Crystals that contain hafnium: calculated effective electron mass, volume per atom, density and formation energy

We calculate the effective electron mass, volume per atom, density and formation energy of 18 crystals that contain hafnium with PBEsol, using Quantum ESPRESSO, and collect the results in the table below. Whether all of these crystals can be made is a question these calculations do not answer. Some exist only on paper.

| crystal | structure | electron mass (mₑ) | volume per atom (Å³) | density (g/cm³) | formation energy (eV/atom) |
|---|---|---|---|---|---|
| ZrHfTiGeO8 | I-4 | 2.420 | 10.446 | 6.86 | −3.039 |
| HfSnPb2O6 | P4mm | 0.350 | 13.863 | 9.67 | −2.016 |
| Hf2SN2 | P6_3/mmc | 0.442 | 13.987 | 9.90 | −1.920 |
| HfGaAu | half-Heusler | 0.366 | 19.776 | 12.46 | −0.525 |
| Ba2HfTiO6 | P4mm | 0.646 | 13.590 | 7.29 | −3.348 |
| HfSiO4 | R-3m | 0.837 | 9.190 | 8.15 | −2.584 |
| KLaHf2O6 | P4/mmm | 0.568 | 13.555 | 7.73 | −3.355 |
| SrHfSi3O9 | P-6c2 | 0.491 | 13.571 | 4.32 | −3.141 |
| BaSrHf2O6 | Fm-3m | 0.468 | 14.136 | 7.96 | −3.460 |
| Hf4Si2GeSnO16 | P-4m2 | 0.678 | 11.559 | 7.29 | −2.918 |
| SrMgHfTiO6 | Pmm2 | 0.795 | 13.042 | 5.53 | −3.120 |
| SrCaHf2O6 | Fm-3m | 0.482 | 13.539 | 7.12 | −3.364 |
| BaHfAl2O6 | R32 | 0.525 | 10.796 | 7.16 | −2.980 |
| HfTiGe2O6 | I4mm | 0.441 | 12.936 | 6.00 | −2.312 |
| HfZnN2 | R-3m | 0.567 | 10.992 | 10.27 | −1.026 |
| ZrHfGe2O8 | Amm2 | 0.255 | 10.497 | 7.16 | −2.426 |
| Ba8ZrHfO12 | R-3 | 5.914 | 17.995 | 6.54 | −2.938 |
| HfCoBi | half-Heusler | 1.466 | 19.114 | 12.93 | −0.396 |

Of all entries, Ba8ZrHfO12 shows the largest effective electron mass (5.914 mₑ) and ZrHfGe2O8 the smallest (0.255 mₑ). If you sort by effective electron mass, the formation energies come out with no clear pattern. The effective electron mass is 0.568 mₑ for KLaHf2O6 and 0.567 mₑ for HfZnN2, almost equal. The formation energy, however, is −3.355 eV/atom for KLaHf2O6 and −1.026 eV/atom for HfZnN2. The mean effective electron mass is 2.863 mₑ for the 3 crystals that contain zirconium and 0.608 mₑ for the rest.